Point defects in crystals that contain nitrogen: density of states near the Fermi level, change in volume per atom, substitution energy and distance to the site's neighbours

For 7 point defects in crystals that contain nitrogen we calculated the density of states near the Fermi level, change in volume per atom, substitution energy and distance to the site's neighbours with PBEsol, using VASP 6.6.1, and collected the results in the table below.

<table>
<tr><th>crystal</th><th>crystal structure</th><th>defect</th><th>DOS within 0.4 eV of the Fermi level (states/eV per atom)</th><th>change in volume (%)</th><th>substitution energy (eV)</th><th>mean distance to neighbours (Å)</th></tr>
<tr><td>Zr2Hf2CN3</td><td>P3m1</td><td>Sn-doped, cell of 32 atoms</td><td>0.3</td><td>0.76</td><td>6.31</td><td>2.3232</td></tr>
<tr><td>HfN</td><td>zinc blende</td><td>O-doped, cell of 32 atoms</td><td>0.3</td><td>-0.03</td><td>-1.31</td><td>2.1368</td></tr>
<tr><td>ZrN</td><td>rock salt</td><td>As-doped, cell of 32 atoms</td><td>0.3</td><td>4.24</td><td>4.92</td><td>2.4852</td></tr>
<tr><td>HfTi2N3</td><td>P-3m1</td><td>Na-doped, cell of 24 atoms</td><td>0.3</td><td>-0.56</td><td>2.55</td><td>2.2554</td></tr>
<tr><td>ScTiN2</td><td>P4/mmm</td><td>Pb-doped, cell of 32 atoms</td><td>0.3</td><td>2.51</td><td>8.87</td><td>2.2434</td></tr>
<tr><td>In2SbN</td><td>P-4m2</td><td>As-doped, cell of 32 atoms</td><td>0.4</td><td>3.60</td><td>-1.11</td><td>2.7028</td></tr>
<tr><td>TaNbN</td><td>P3m1</td><td>V-doped, cell of 27 atoms</td><td>0.4</td><td>-1.04</td><td>0.08</td><td>2.0443</td></tr>
</table>

As-doped ZrN has the largest change in volume per atom in the table, at 4.24 %. The smallest change in volume per atom belongs to V-doped TaNbN, at -1.04 %. Across the table, a larger distance to the site's neighbours tends to go with a larger change in volume per atom.

Compare Sn-doped Zr2Hf2CN3 with Pb-doped ScTiN2. Although Sn-doped Zr2Hf2CN3 has the larger distance to the site's neighbours (2.3232 Å, against 2.2434 Å), its change in volume per atom of 0.76 % is smaller than the 2.51 % of Pb-doped ScTiN2. A nearly equal distance to the site's neighbours does not mean a similar change in volume per atom. Na-doped HfTi2N3 has 2.2554 Å and -0.56 %, Pb-doped ScTiN2 has 2.2434 Å and 2.51 %.